Elastic constant C13, elastic constant C33, minimum optical phonon frequency and elastic constant C44 of crystals of three elements

The elastic constant C13, elastic constant C33, minimum optical phonon frequency and elastic constant C44 below are computed values. We got them with MACE-MPA-0 in MACE, for 12 crystals of three elements.

```
crystal   structure  C13 (GPa)  C33 (GPa)  min. optical phonon at Γ (cm⁻¹)  C44 (GPa)
ReWS6          P4/m      33.84     221.04                          -110.00       7.92
In6As5N        P3m1      37.18     104.73                            25.45      17.47
Zr4CoHg        I422      86.56     160.75                            28.93      23.88
TiAlRh         P3m1      66.26     227.85                            72.05      31.36
AlGa8Ni6        R-3      70.86     283.60                            79.73      60.66
MnNi9Pt2     P4/mmm     161.97     274.32                            80.86     123.40
NbSi6C7         R3m      90.86     436.80                            82.24     108.87
HfTi5N6       P-6m2     109.67     550.24                            83.24     132.36
CoCu2Mo        P4mm     130.91     166.12                           101.62      97.26
Al2GaCo3     P4/mmm     136.62     282.89                           139.37     128.89
FeNiO2       P4/mmm     159.54     275.69                           152.63      80.35
AlNiCu        I-4m2     102.65     106.75                           175.37       1.75
```

The minimum optical phonon frequency runs from -110.00 cm⁻¹ for ReWS6 up to 175.37 cm⁻¹ for AlNiCu. Put the elastic constant C13 next to the minimum optical phonon frequency. Mostly, when one goes up, so does the other. Here's an exception. The elastic constant C13 of MnNi9Pt2, 161.97 GPa, is higher than the 102.65 GPa of AlNiCu. Even so, the minimum optical phonon frequency of MnNi9Pt2 is lower: 80.86 cm⁻¹, where AlNiCu has 175.37 cm⁻¹. Mean minimum optical phonon frequency: 122.15 cm⁻¹ for the 4 crystals that contain nickel, 52.86 cm⁻¹ for the others.

Let's read the phonon table. Any frequency below zero is an imaginary frequency. When one shows up, this form of the structure is not stable.